# Films with (001) faces: mean nearest-neighbour distance and surface energy

VASP 6.6.1 was used to calculate mean nearest-neighbour distance and surface energy at the r2SCAN level for 9 films with (001) faces, and the table reports the values obtained.

```
crystal       crystal structure    film  mean nearest-neighbour distance (Å)  surface energy (J/m²)
Yb(001)                     fcc  16.1 Å                                 3.80                   0.50
Sn(001)                I4_1/amd   6.3 Å                                 2.94                   0.36
CuAgSn(001)              I4/mmm   6.3 Å                                 2.69                   0.46
SrSi2(001)               P4_332   8.1 Å                                 2.60                   0.93
HfNi2Si(001)               Pmma  12.1 Å                                 2.40                   2.65
YN(001)               rock salt  12.3 Å                                 2.37                   1.14
CoGe(001)                 P2_13   4.6 Å                                 2.32                   1.36
HfO2(001)              P4_2/mnm   9.6 Å                                 1.97                   2.02
SiGeO4(001)                P2/c   7.0 Å                                 1.70                   1.79
```

Surface energy ranges from 0.36 J/m² for Sn(001) to 2.65 J/m² for HfNi2Si(001). Crystals with a higher surface energy mostly have a smaller mean nearest-neighbour distance. The tendency does not hold for HfNi2Si(001) compared with CoGe(001). Although the surface energy of HfNi2Si(001) is higher (2.65 J/m² against 1.36 J/m²), its mean nearest-neighbour distance, 2.40 Å, is larger than the 2.32 Å of CoGe(001). Mean surface energy: 1.79 J/m² for the 3 crystals that contain silicon, 0.97 J/m² for the remaining crystals.